**Survey of surface energy, band gap, mean nearest-neighbour distance and electron affinity in films that contain sulfur**

This table brings together the surface energy, band gap, mean nearest-neighbour distance and electron affinity of 13 films that contain sulfur. The numbers come from calculations with PBEsol in Quantum ESPRESSO 7.5.

| crystal | crystal structure | film | surface energy (J/m²) | band gap (eV) | mean nearest-neighbour distance (Å) | electron affinity (eV) |
|---|---|---|---|---|---|---|
| BaCaS2(11-20) | R-3m | 4.2 Å | 0.609 | 2.78 | 2.71 | 1.7 |
| NaS(10-10) | P-62m | 4.4 Å | 0.433 | 1.02 | 2.42 | 2.4 |
| PbSO3(010) | P2_1/m | 10.6 Å | 0.355 | 3.08 | 1.73 | 3.1 |
| LiZnPS4(100) | I-4 | 8.6 Å | 0.314 | 2.61 | 2.12 | 3.6 |
| CdPbSeS(11-20) | R3m | 8.2 Å | 0.386 | 1.21 | 2.60 | 3.7 |
| MgZn3HgS5(11-20) | R3m | 5.8 Å | 0.473 | 2.03 | 2.30 | 3.9 |
| Zn4CdSeS4(11-20) | R3m | 7.8 Å | 0.429 | 2.08 | 2.31 | 3.9 |
| Zn2BeS3(11-20) | P3m1 | 5.5 Å | 0.559 | 2.30 | 2.15 | 3.9 |
| AgPS3(010) | C2/m | 6.7 Å | 0.201 | 1.82 | 2.10 | 3.9 |
| CdS(110) | zinc blende | 6.2 Å | 0.461 | 1.72 | 2.47 | 4.1 |
| ZrS2(001) | P2_1/c | 9.3 Å | 0.922 | 1.02 | 2.45 | 4.3 |
| Zr2HfS6(0001) | P-3m1 | 8.7 Å | 0.760 | 0.39 | 2.54 | 4.8 |
| SnS2(001) | Fd-3m | 10.4 Å | 0.391 | 0.86 | 2.53 | 5.1 |

As a rule, though not without exceptions, a crystal with a larger band gap in this table has a smaller electron affinity. Not every crystal fits, though. Zn4CdSeS4(11-20) has a band gap of 2.08 eV against 1.02 eV for NaS(10-10), but its electron affinity, at 3.9 eV, is larger than the 2.4 eV of NaS(10-10). Of all the crystals, 4 contain zinc. Their mean band gap is 2.25 eV, against 1.54 eV for the remaining ones. PbSO3(010) stands out with the largest band gap in the table (3.08 eV), and Zr2HfS6(0001) has the smallest band gap (0.39 eV).